### Table of volume per atom, lattice parameter c, density and band gap for crystals with the wurtzite structure

The table below lists the volume per atom, lattice parameter c, density and band gap of 7 crystals with the wurtzite structure, calculated with r2SCAN+SOC in the unnamed code.

| crystal | volume per atom (Å³) | c (Å) | density (g/cm³) | band gap (eV) |
|---|---|---|---|---|
| BN | 5.9 | 4.2078 | 3.495 | 5.7 |
| AlN | 10.4 | 4.9784 | 3.271 | 4.9 |
| GaN | 11.4 | 5.1835 | 6.114 | 2.3 |
| CdTe | 35.3 | 7.5968 | 5.647 | 0.9 |
| AcN | 24.8 | 6.3071 | 8.057 | 0.3 |
| GeSn | 28.7 | 7.1174 | 5.530 | 0.0 |
| TaN | 12.9 | 6.0838 | 12.517 | 0.0 |

The order of the crystals by lattice parameter c matches their order by volume per atom in every position. Among these crystals, CdTe has the largest volume per atom, at 35.3 Å³, and BN the smallest, at 5.9 Å³.